The table below lists the band gap, electron affinity and ionisation energy of 10 films that contain silicon, all calculated with PW91 in SIESTA 5.4.2. These calculations start from structures that had already been relaxed with another method, PBE.

| crystal | crystal structure | film | band gap (eV) | electron affinity (eV) | ionisation energy (eV) |
|---|---|---|---|---|---|
| Si2PbC3(100) | Imm2 | 9.8 Å | 0.146 | 4.8 | 4.92 |
| SiC3(11-20) | R3m | 4.3 Å | 0.483 | 4.1 | 4.57 |
| ZnSiN2(11-20) | R3m | 9.3 Å | 1.218 | 4.1 | 5.30 |
| Si4GeSn(010) | Imm2 | 6.1 Å, H-capped | 1.127 | 3.5 | 4.65 |
| SiGe(110) | zinc blende | 6.0 Å, H-capped | 1.638 | 3.1 | 4.76 |
| Si5Ge(11-20) | P3m1 | 3.9 Å, H-capped | 2.169 | 3.0 | 5.15 |
| SiGe2(100) | Pmn2_1 | 4.0 Å, H-capped | 2.154 | 2.9 | 5.05 |
| Lu2Si2O7(110) | C2/m | 15.9 Å | 4.192 | 2.3 | 6.54 |
| BaLi2Si(100) | Pmmn | 9.3 Å | 0.417 | 2.0 | 2.42 |
| Ba6SiGeI4(010) | Fdd2 | 3.6 Å | 0.911 | 1.0 | 1.91 |

Lu2Si2O7(110) has the highest ionisation energy in the table, at 6.54 eV, and Ba6SiGeI4(010) the lowest, at 1.91 eV. Here band gap and ionisation energy go hand in hand. Where the band gap is larger, the ionisation energy is usually higher too. The trend does not hold for Ba6SiGeI4(010) and Si2PbC3(100). With 0.911 eV against 0.146 eV, Ba6SiGeI4(010) is the one whose band gap is larger, but its ionisation energy is lower (1.91 eV against 4.92 eV). A further case involves SiGe2(100) and ZnSiN2(11-20): although SiGe2(100) has the larger band gap, 2.154 eV to the 1.218 eV of ZnSiN2(11-20), the ionisation energy of SiGe2(100) is lower, 5.05 eV against 5.30 eV.